# Calculated density of states near the Fermi level, change in volume per atom and distance to the site's neighbours for point defects in crystals that contain tantalum

In this section we look at 12 point defects in crystals that contain tantalum, whose density of states near the Fermi level, change in volume per atom and distance to the site's neighbours were calculated with PBEsol in VASP 6.6.1 and are given in the table below.

| crystal | crystal structure | defect | DOS within 0.4 eV of the Fermi level (states/eV per atom) | change in volume (%) | mean distance to neighbours (Å) |
|---|---|---|---|---|---|
| Ba2TaFeO6 | P4/mmm | 16.7% N | 0.20 | -2.806 | 1.907 |
| TaNb3N4 | Pmm2 | 8.33% V | 0.22 | -1.099 | 2.155 |
| ZrTa7C8 | P2/m | 6.25% N | 0.30 | -0.267 | 2.268 |
| TaNb3As2P2 | Pmm2 | 12.5% Si | 0.28 | -0.217 | 2.569 |
| TiTaAlC | P-3m1 | 12.5% Nb | 0.32 | 0.100 | 2.138 |
| Ti2Ta3Nb2C7 | R3m | 4.76% B | 0.31 | 0.429 | 2.233 |
| TiTaW2 | Pmmm | Hf-doped, cell of 32 atoms | 1.06 | 0.491 | 2.788 |
| TaSi2 | P6_222 | Ga-doped, cell of 27 atoms | 0.30 | 0.629 | 2.853 |
| TaNbCN | P3m1 | 11.1% P | 0.38 | 2.487 | 2.344 |
| Ta6Ni16Si7 | Fm-3m | Bi-doped, cell of 29 atoms | 0.72 | 4.005 | 2.427 |
| HfTa2C3 | P2/m | 8.33% Si | 0.30 | 4.098 | 2.426 |
| TaWO4 | Cmmm | 25% Br | 0.42 | 19.896 | 2.598 |

We can see a general tendency here: where the change in volume per atom is larger, the density of states near the Fermi level is mostly higher as well. The tendency does not hold for HfTa2C3 with 8.33% Si and Hf-doped TiTaW2. With a larger change in volume per atom (4.098 % against 0.491 %), HfTa2C3 with 8.33% Si still has a lower density of states near the Fermi level (0.30 states/eV per atom against 1.06 states/eV per atom).